Below are 11 films that contain platinum with their density of states near the Fermi level and net spin moment per atom, each calculated with LDA using SIESTA 5.4.2. We took the structures as relaxed with PBEsol and did not relax them again.

\begin{tabular}{lrrrr}
\hline
crystal & crystal structure & film & DOS within 0.2 eV of the Fermi level (states/eV per atom) & net moment per atom (μB) \\
\hline
CoNi2Pt3(110) & P4/mmm & 7.5 Å & 1.461 & 0.68 \\
Ti3Au2Pt(110) & – & 7 Å, Pt at the surface & 1.336 & 0.11 \\
Ni3Pt(111) & Cu3Au type & 4.2 Å & 1.837 & 0.64 \\
Fe2PdPt(110) & Pmmm & 8.7 Å & 0.932 & 1.67 \\
NiPt(11-20) & R-3m & 6.7 Å & 1.735 & 0.50 \\
NiPtRu2(11-20) & P3m1 & 4.0 Å & 1.816 & 0.08 \\
CoPt(11-20) & R-3m & 5.3 Å & 1.356 & 1.13 \\
FeNi2Pt(110) & Pmmm & 4.2 Å & 1.091 & 1.17 \\
Al13Co6Ni3Pt2Ir6(110) & – & 8 Å, Pt at the surface & 0.716 & 0.11 \\
Fe3Ni2Pt(100) & Cmmm & 7.2 Å & 1.055 & 1.67 \\
CoPtO2(11-20) & R-3m & 5.6 Å & 0.818 & 0.23 \\
\hline
\end{tabular}

The density of states near the Fermi level spans from 0.716 states/eV per atom for Al13Co6Ni3Pt2Ir6(110) to 1.837 states/eV per atom for Ni3Pt(111). Knowing the density of states near the Fermi level of a crystal here tells you little about its net spin moment per atom. With almost equal density of states near the Fermi level (1.336 states/eV per atom for Ti3Au2Pt(110), 1.356 states/eV per atom for CoPt(11-20)), these two still differ clearly in net spin moment per atom: 0.11 μB against 1.13 μB.